## Results for crystals that contain rubidium: shear modulus and volume per atom

For 15 crystals that contain rubidium, the shear modulus and volume per atom were calculated with SevenNet-0+D3(BJ) in SevenNet and are given below. No calculation is involved in the mean atomic mass. It is fixed by the formula.

<table>
<tr><th>crystal</th><th>structure</th><th>shear modulus (GPa)</th><th>volume per atom (Å³)</th><th>mean atomic mass (u)</th></tr>
<tr><td>RbK3Na4Te4</td><td>P-43m</td><td>3.1</td><td>38.767</td><td>67</td></tr>
<tr><td>CsRbPtI6</td><td>F-43m</td><td>4.0</td><td>39.221</td><td>131</td></tr>
<tr><td>RbBF4</td><td>Cmcm</td><td>4.2</td><td>18.013</td><td>29</td></tr>
<tr><td>CsRb3H4</td><td>Pm-3m</td><td>6.9</td><td>28.207</td><td>49</td></tr>
<tr><td>Cs3RbH4</td><td>Pm-3m</td><td>8.4</td><td>30.233</td><td>61</td></tr>
<tr><td>Rb2K3Cl5</td><td>C2/m</td><td>10.2</td><td>28.203</td><td>47</td></tr>
<tr><td>Rb2NiO2</td><td>I4/mmm</td><td>11.3</td><td>22.478</td><td>52</td></tr>
<tr><td>Rb3KNi2O4</td><td>Amm2</td><td>12.2</td><td>21.794</td><td>48</td></tr>
<tr><td>RbKNiO2</td><td>Cmcm</td><td>13.7</td><td>21.110</td><td>43</td></tr>
<tr><td>RbK3Ni2O4</td><td>Amm2</td><td>13.8</td><td>20.466</td><td>38</td></tr>
<tr><td>RbKMnF4</td><td>I4mm</td><td>18.8</td><td>17.550</td><td>36</td></tr>
<tr><td>RbKBi2F8</td><td>P2/m</td><td>22.3</td><td>17.791</td><td>58</td></tr>
<tr><td>Rb2KNb3O9</td><td>P3m1</td><td>27.2</td><td>13.706</td><td>42</td></tr>
<tr><td>RbK2Nb3O9</td><td>P3m1</td><td>29.6</td><td>13.523</td><td>39</td></tr>
<tr><td>Rb2BaMgP2O8</td><td>P-3m1</td><td>34.9</td><td>14.053</td><td>37</td></tr>
</table>

- Of all entries, the shear modulus is highest for Rb2BaMgP2O8, at 34.9 GPa, and lowest for RbK3Na4Te4, at 3.1 GPa.
- Where the shear modulus is higher, the volume per atom is usually smaller.
- Rb2NiO2 has a higher shear modulus than RbBF4, 11.3 GPa against 4.2 GPa, but a larger volume per atom, 22.478 Å³ against 18.013 Å³. This runs against the trend.
- The mean shear modulus is 20.4 GPa for the 7 crystals that contain oxygen and 9.7 GPa for all others.